This section reports the density of states near the Fermi level, minimum optical phonon frequency and maximum zone-centre phonon frequency without LO shift of 14 crystals of space group R3m that contain phosphorus. The values were computed at the PBEsol level using VASP.

```
crystal     DOS within 0.2 eV of the Fermi level (states/eV per atom)  min. optical phonon at Γ (cm⁻¹)  max. phonon at Γ, no LO shift (cm⁻¹)
TlAuP2                                                            0.6                               29                                 286.6
CdSnSbP                                                           0.4                               40                                 310.1
CdSnP2                                                            0.1                               48                                 325.4
GaIn3Sb2P2                                                        0.0                               29                                 334.5
AlIn3Sb3P                                                         0.4                               40                                 352.8
GaSbP6                                                            0.2                               79                                 387.2
AlInBiP                                                           0.2                               41                                 403.1
AlSbP2                                                            0.1                               50                                 476.9
InBAsP                                                            0.3                               69                                 707.0
GaBAsP                                                            0.1                               98                                 711.3
InBP2                                                             0.1                               81                                 718.6
Al4PN3                                                            0.1                               95                                 727.7
AlB4As2P3                                                         0.1                               85                                 758.1
AlBPN                                                             0.3                              194                                 857.8
```

The maximum zone-centre phonon frequency without LO shift ranges from 286.6 cm⁻¹ for TlAuP2 to 857.8 cm⁻¹ for AlBPN. The minimum optical phonon frequency and the maximum zone-centre phonon frequency without LO shift tend to increase together. The tendency does not hold for CdSnSbP and GaIn3Sb2P2: CdSnSbP has the higher minimum optical phonon frequency, 40 cm⁻¹ against 29 cm⁻¹, but a lower maximum zone-centre phonon frequency without LO shift, 310.1 cm⁻¹ against 334.5 cm⁻¹. A mean maximum zone-centre phonon frequency without LO shift of 750.6 cm⁻¹ is found for the 5 crystals that contain boron. The rest of the table gives a mean of 400.5 cm⁻¹.